**Calculated density and maximum zone-centre phonon frequency without LO shift for crystals that contain silver**

The table gives density and maximum zone-centre phonon frequency without LO shift for 7 crystals that contain silver, calculated with PET-OMat-S in UPET 0.3.1.

| crystal | structure | density (g/cm³) | max. phonon at Γ, no LO shift (cm⁻¹) |
|---|---|---|---|
| Al3Cu2Ag | Fmm2 | 5.744 | 316.38 |
| Cu4AgCl5 | Immm | 4.973 | 207.25 |
| AgGeN | P6_3mc | 7.290 | 528.18 |
| Ag3Bi2PS6 | P-3m1 | 6.365 | 261.17 |
| CaHfAg2Sn4 | P4/mmm | 8.135 | 193.32 |
| Al3CuAg3Pt | P4mm | 8.712 | 268.81 |
| Co2Cu2Ag | R-3m | 9.195 | 289.51 |

Of all entries, AgGeN has the highest maximum zone-centre phonon frequency without LO shift (528.18 cm⁻¹) and CaHfAg2Sn4 the lowest (193.32 cm⁻¹). No clear link between density and maximum zone-centre phonon frequency without LO shift appears here.